For 13 crystals of space group P2_1/c, the band gaps given below were calculated with LDA, using FLEUR. The crystal structures were relaxed beforehand with PBEsol, a different method from the one used for these values. The mean atomic mass given in the table derives from the formula alone.

```
crystal,band gap (eV),mean atomic mass (u)
RhBi2,0.00,173.6
PdPtSe4,0.00,102.9
Pd7Se2,0.00,100.3
ZrHfSe4,0.00,97.6
BaGa2As2,1.13,85.3
WS2,0.00,82.7
HfO2,3.90,70.2
HfSnO4,2.49,60.2
TiIrO4,0.00,50.7
ZrO2,3.54,41.1
NbNO,1.55,41.0
TiO2,2.17,26.6
LiBeN,2.59,10.0
```

In the series TiO2 2.17 eV, ZrO2 3.54 eV, HfO2 3.90 eV, in which one element is replaced by the next member of its group, the band gap rises at each step. The table shows a tendency for the band gap and the mean atomic mass to vary in opposite directions.

HfO2 departs from this tendency: its band gap is larger than that of NbNO (3.90 eV against 1.55 eV), yet its mean atomic mass is higher (70.2 u against 41.0 u). In addition, BaGa2As2 has a larger band gap than TiIrO4 (1.13 eV and 0.00 eV, respectively) but a higher mean atomic mass (85.3 u and 50.7 u, respectively), which constitutes a further exception. Among the crystals, the 6 that contain oxygen average 2.27 eV in band gap, against 0.53 eV for the remainder.